## Calculated density and volume per atom for crystals of space group P6/mmm

The table lists 6 crystals of space group P6/mmm together with their density and volume per atom, as calculated with PBE in VASP. The mean atomic mass in the table follows from the formula alone, so no calculation was needed for it.

\begin{tabular}{lrrr}
\hline
crystal & density (g/cm³) & mean atomic mass (u) & volume per atom (Å³) \\
\hline
Ni2Os & 14.2 & 102.5 & 12.0 \\
Rb3Ru & 3.5 & 89.4 & 42.5 \\
RbV2 & 3.6 & 62.5 & 29.0 \\
TaAl5 & 5.2 & 52.6 & 16.8 \\
Mg2Co & 3.7 & 35.8 & 16.0 \\
KBe2 & 1.4 & 19.0 & 22.8 \\
\hline
\end{tabular}

None of the other crystals reaches the volume per atom of Rb3Ru, which is 42.5 Å³, and none goes below that of Ni2Os, which is 12.0 Å³. Where the density is higher, the volume per atom is usually smaller. Rb3Ru and KBe2 go against this. The density of Rb3Ru is higher (3.5 g/cm³ versus 1.4 g/cm³), but its volume per atom, 42.5 Å³, is larger than the 22.8 Å³ of KBe2. Rb3Ru has the larger volume per atom, yet it is the denser of the two. The reason is that its atoms are heavier on average, 89.4 u against 19.0 u for KBe2. Since density is the mean atomic mass divided by the volume per atom, that accounts for it. Calculated with PBE, volumes are usually a little above measured values and densities a little below.